## Calculated mean nearest-neighbour distance and density of crystals that contain hafnium

Here are the calculated mean nearest-neighbour distance and density of 15 crystals that contain hafnium. Method: LDA, run in VASP 6.6.1. The mean atomic mass is not a calculated result. It follows from the formula.

```
crystal               mean atomic mass (u)  mean nearest-neighbour distance (Å)  density (g/cm³)
HfTi2 (C2/m)                         91.41                                 2.81            8.581
Zr2HfTaNb4W4 (Pmm2)                 137.41                                 2.81           12.617
ZrHfAs4 (Pmn2_1)                     94.90                                 2.68            8.688
Hf3Ga3Mo2 (P6_3/mcm)                117.07                                 2.67           11.630
HfSnSeS3 (Cm)                        78.73                                 2.55            5.874
HfTi3Si4 (Pmn2_1)                    54.30                                 2.48            6.108
Hf2SnC (P6_3/mmc)                   121.93                                 2.44           12.205
Hf2CoPtSi4 (Pm)                      90.42                                 2.44           10.039
HfNbN2 (P-3m1)                       74.85                                 2.19           11.634
Sr2ZrHfO6 (Amm2)                     54.09                                 2.14            6.578
Hf2SnPbO6 (Amm2)                     77.89                                 2.06            9.442
HfTiPb2O6 (P4mm)                     73.68                                 2.03            9.466
HfTiPb2O6 (Pmm2)                     73.68                                 2.03            9.439
Hf2SiGeO8 (I-4)                      48.81                                 1.78            8.364
HfSi2GeN4O2 (P1)                     39.53                                 1.71            4.798
```

A higher mean atomic mass tends to go with a larger mean nearest-neighbour distance. The trend fails for Hf2SnPbO6 and HfTi3Si4. Hf2SnPbO6 has the higher mean atomic mass of the two, 77.89 u against 54.30 u. Still, its mean nearest-neighbour distance is smaller, at 2.06 Å against 2.48 Å.